### Crystals of space group P-6m2 that contain germanium, calculated Fermi velocity, volume per atom and formation energy

The table below lists Fermi velocity, volume per atom and formation energy for 9 crystals of space group P-6m2 that contain germanium, calculated with PBE in VASP 6.6.1.

```
crystal  mean Fermi velocity (×10⁵ m/s)  volume per atom (Å³)  formation energy (eV/atom)
LaCdGe                             3.85                  26.2                       -0.55
ZrGeN2                             2.53                  12.9                       -0.34
TiMoGe2                            3.62                  16.1                       -0.23
SrAlGe                             5.96                  25.8                       -0.47
GdGaGe                             3.66                  21.4                       -0.63
LaInGe                             4.74                  26.6                       -0.56
LaAlGe                             3.72                  23.7                       -0.71
ZrTiGe2                            3.72                  19.1                       -0.61
LaGaGe                             4.25                  23.6                       -0.74
```

Of all entries, LaInGe shows the largest volume per atom and ZrGeN2 the smallest: 26.6 Å³ against 12.9 Å³. In most pairs of crystals, the one with the larger volume per atom also has the higher Fermi velocity.

The tendency does not hold for LaCdGe and SrAlGe. With volume per atom values of 26.2 Å³ and 25.8 Å³, the Fermi velocity of LaCdGe is lower: 3.85 ×10⁵ m/s against 5.96 ×10⁵ m/s. Volume per atom shows no steady trend down the group: LaAlGe 23.7 Å³, LaGaGe 23.6 Å³, LaInGe 26.6 Å³.

Calculated volumes with PBE usually exceed measured ones slightly. Densities are correspondingly slightly too low.